Each row is one of 7 crystals of three elements. The columns give the net spin moment per atom, Fermi velocity and density of states near the Fermi level. These are calculated values (BLYP, SIESTA 5.4.2). The crystal structures were relaxed beforehand with another method, PBEsol.

| crystal | net moment per atom (μB) | mean Fermi velocity (×10⁵ m/s) | DOS within 0.2 eV of the Fermi level (states/eV per atom) |
|---|---|---|---|
| NiMoSi (half-Heusler) | 0.4 | 2.00 | 1.12 |
| CoNiPd2 (P3m1) | 0.8 | 2.81 | 1.21 |
| CoNiPt2 (Pmmm) | 0.8 | 3.22 | 1.14 |
| FeNiPd (Imm2) | 1.2 | 3.92 | 0.69 |
| AlFe2Co (P4/mmm) | 1.4 | 2.49 | 0.92 |
| Fe2PdPt (Pmmm) | 1.6 | 4.48 | 0.63 |
| Mn2CoNi (P4/mmm) | 2.1 | 2.55 | 0.85 |

Of all crystals in the table, Mn2CoNi has the largest net spin moment per atom (2.1 μB). NiMoSi has the smallest net spin moment per atom (0.4 μB). Compare the net spin moment per atom and density of states near the Fermi level columns. Mostly, where the net spin moment per atom is larger, the density of states near the Fermi level is lower. Not all crystals follow it. CoNiPd2 has a larger net spin moment per atom than NiMoSi, 0.8 μB versus 0.4 μB. Its density of states near the Fermi level, however, is higher: 1.21 states/eV per atom versus 1.12 states/eV per atom.